# Crystals of the CsCl type: maximum zone-centre phonon frequency without LO shift, lattice parameter a and density

Here we compare 10 crystals of the CsCl type. We calculate their maximum zone-centre phonon frequency without LO shift, lattice parameter a and density with optB86b-vdW, using VASP.

| crystal | max. phonon at Γ, no LO shift (cm⁻¹) | a (Å) | density (g/cm³) |
|---|---|---|---|
| YMg | 226.84 | 3.770 | 3.510 |
| HfZn | 164.92 | 3.274 | 11.540 |
| ZnAu | 136.84 | 3.160 | 13.808 |
| ZnAg | 152.07 | 3.150 | 9.201 |
| FePd | 176.15 | 3.020 | 9.785 |
| LiPd | 384.16 | 2.964 | 7.232 |
| MnZn | 244.79 | 2.961 | 7.695 |
| ZnCu | 199.38 | 2.942 | 8.404 |
| ZnFe | 265.47 | 2.898 | 8.268 |
| FeCo | 240.07 | 2.815 | 8.547 |

Where the density is higher, the maximum zone-centre phonon frequency without LO shift tends to be lower. ZnFe and YMg break the tendency. The density is higher for ZnFe (8.268 g/cm³, against 3.510 g/cm³), while the maximum zone-centre phonon frequency without LO shift is higher for ZnFe (265.47 cm⁻¹, against 226.84 cm⁻¹). The density is highest for ZnAu and lowest for YMg: 13.808 g/cm³ against 3.510 g/cm³.